All 15 films that contain nitrogen in the table were run with HSE06@PBE in GPAW, and the columns give minimum direct gap and ionisation energy. Before these runs, all structures were relaxed with PBEsol.

```
crystal            crystal structure                    film  minimum direct gap (eV)  ionisation energy (eV)
YN(110)                    rock salt                   6.9 Å                     1.89                     3.5
Ca2IN(11-20)                    R-3m                   5.6 Å                     1.62                     3.8
YAl2InN4(010)                      –  12 Å, Y at the surface                     1.93                     3.8
AlIn2N3(010)                    Imm2                  15.2 Å                     1.64                     5.9
AlIn5N6(10-10)                  P31m                  15.6 Å                     1.36                     6.0
ZnSiN2(11-20)                   P3m1                   7.6 Å                     2.53                     6.2
GaAlN2(11-20)                    R3m                   4.7 Å                     2.66                     6.2
AlGa3In2N6(10-10)               P31m                   9.9 Å                     2.37                     6.2
Al3InN4(11-20)                  P3m1                   6.4 Å                     2.62                     6.3
AlB2N3(100)                    I-4m2                   8.1 Å                     2.79                     6.4
Al2GaN3(010)                    Imm2                  18.7 Å                     3.89                     6.6
Ga5InN6(10-10)                  P31m                   4.9 Å                     2.34                     6.6
GaN(110)                 zinc blende                  15.9 Å                     2.82                     6.6
Ge2N2O(010)                       Cc                  10.8 Å                     3.29                     7.5
SiGeN2O(100)                    P2_1                   9.6 Å                     4.55                     7.7
```

For YN(110) the ionisation energy is 3.5 eV, the lowest in the set, whereas SiGeN2O(100) reaches 7.7 eV, the highest. There is a tendency for minimum direct gap and ionisation energy to rise together: where the minimum direct gap is larger, the ionisation energy is usually higher too. Against the tendency, GaAlN2(11-20) and Ga5InN6(10-10) stand the other way round in ionisation energy: GaAlN2(11-20) has the larger minimum direct gap (2.66 eV vs. 2.34 eV), but an ionisation energy of 6.2 eV, which is lower than 6.6 eV. There is also a mismatch between YN(110) and AlIn5N6(10-10). With 1.89 eV, YN(110) has a larger minimum direct gap than AlIn5N6(10-10) at 1.36 eV, and still the ionisation energy of YN(110), 3.5 eV, is lower than the 6.0 eV found for AlIn5N6(10-10). Between Ca2IN(11-20) and AlIn2N3(010) there is little difference in minimum direct gap (1.62 eV vs. 1.64 eV), but a clear one in ionisation energy (3.8 eV vs. 5.9 eV).